**Calculated effective electron mass and band gap of crystals that contain gallium**

The table lists the calculated effective electron mass and band gap of 10 crystals that contain gallium, obtained with LDA in PySCF. All crystal structures were relaxed beforehand with PBEsol. Mean atomic masses are taken from the formulas, not from the calculations.

```json
[
  {"crystal": "GaN", "structure": "zinc blende", "mean atomic mass (u)": 41.87, "electron mass (mₑ)": 0.161, "band gap (eV)": 1.723},
  {"crystal": "GaAlN2", "structure": "P-4m2", "mean atomic mass (u)": 31.18, "electron mass (mₑ)": 0.262, "band gap (eV)": 2.875},
  {"crystal": "Al2GaBN4", "structure": "Pm", "mean atomic mass (u)": 23.82, "electron mass (mₑ)": 0.360, "band gap (eV)": 3.747},
  {"crystal": "GaB3P4", "structure": "P-43m", "mean atomic mass (u)": 28.26, "electron mass (mₑ)": 0.228, "band gap (eV)": 0.425},
  {"crystal": "YAl2GaN4", "structure": "P-42m", "mean atomic mass (u)": 33.58, "electron mass (mₑ)": 0.242, "band gap (eV)": 1.898},
  {"crystal": "GaN", "structure": "wurtzite", "mean atomic mass (u)": 41.87, "electron mass (mₑ)": 0.172, "band gap (eV)": 1.894},
  {"crystal": "AlGa2N3", "structure": "P6_3mc", "mean atomic mass (u)": 34.74, "electron mass (mₑ)": 0.222, "band gap (eV)": 2.511},
  {"crystal": "Ga3BP4", "structure": "P-43m", "mean atomic mass (u)": 42.98, "electron mass (mₑ)": 0.291, "band gap (eV)": 1.147},
  {"crystal": "Sc2AlGaN4", "structure": "P3m1", "mean atomic mass (u)": 30.33, "electron mass (mₑ)": 0.302, "band gap (eV)": 2.719},
  {"crystal": "GaInCdSe4", "structure": "P222", "mean atomic mass (u)": 87.55, "electron mass (mₑ)": 0.107, "band gap (eV)": 0.715}
]
```

Among these crystals, Al2GaBN4 has the largest effective electron mass, at 0.360 mₑ, and GaInCdSe4 the smallest effective electron mass, at 0.107 mₑ. As a tendency, a smaller effective electron mass is found together with a higher mean atomic mass. Against this tendency, Ga3BP4 has a higher mean atomic mass than GaB3P4 (42.98 u and 28.26 u) and still a larger effective electron mass (0.291 mₑ and 0.228 mₑ). The 5 crystals that contain aluminium have a mean effective electron mass of 0.278 mₑ, the others one of 0.192 mₑ.